### Calculated lattice parameter a and formation energy of crystals of space group C2/c that contain selenium

We calculated the lattice parameter a and formation energy of 6 crystals of space group C2/c that contain selenium with MACE-MPA-0, running MACE, and the values are set out in the table below. Unlike the other columns, the mean atomic mass was not calculated but taken from the chemical formula.

\begin{tabular}{lrrr}
\hline
crystal & a (Å) & mean atomic mass (u) & formation energy (eV/atom) \\
\hline
MgH2SeO5 & 7.0133 & 20.6 & -1.49 \\
Pb3TeSe2 & 7.7740 & 151.2 & -0.51 \\
LaNbSe4 & 8.4604 & 91.3 & -1.15 \\
ZnH2SeO5 & 7.0654 & 25.2 & -1.14 \\
Pb3Te2Se & 7.9060 & 159.3 & -0.47 \\
NaMgAlSe3 & 7.2827 & 51.9 & -0.90 \\
\hline
\end{tabular}

The lattice parameter a and the mean atomic mass went largely together: a larger lattice parameter a usually came with a higher mean atomic mass. One exception was LaNbSe4: its lattice parameter a was larger than that of Pb3TeSe2 (8.4604 Å against 7.7740 Å), yet its mean atomic mass, 91.3 u, was lower than the 151.2 u of Pb3TeSe2. The largest lattice parameter a in the table was that of LaNbSe4, 8.4604 Å, and the smallest was that of MgH2SeO5, 7.0133 Å.